Listed here are 13 single layers with their density of states near the Fermi level and maximum atomic spin moment, calculated at the PBEsol level using GPAW 26.7.0.

| crystal | DOS within 0.2 eV of the Fermi level (states/eV per atom) | max. spin moment of an atom (μB) |
|---|---|---|
| ZrTaMoSe6 | 0.57 | 0.0 |
| Mn2SbPSe6 | 0.44 | 3.6 |
| VBrO | 0.80 | 1.8 |
| MnS | 0.70 | 1.2 |
| VAlTe2Se2 | 0.45 | 0.7 |
| FeICl | 0.86 | 3.3 |
| TiVO4 | 0.57 | 0.9 |
| TiVSe2S2 | 0.57 | 0.4 |
| MnCrS2Br2 | 0.45 | 3.5 |
| MnPTe3 | 0.74 | 1.8 |
| FeCuO4 | 0.35 | 2.1 |
| Mn2FeO6 | 0.60 | 2.7 |
| TiVS4 | 0.55 | 0.2 |

FeICl has the highest density of states near the Fermi level in the table, at 0.86 states/eV per atom, while FeCuO4 has the lowest, at 0.35 states/eV per atom. The maximum atomic spin moment does not follow the density of states near the Fermi level in any evident way here.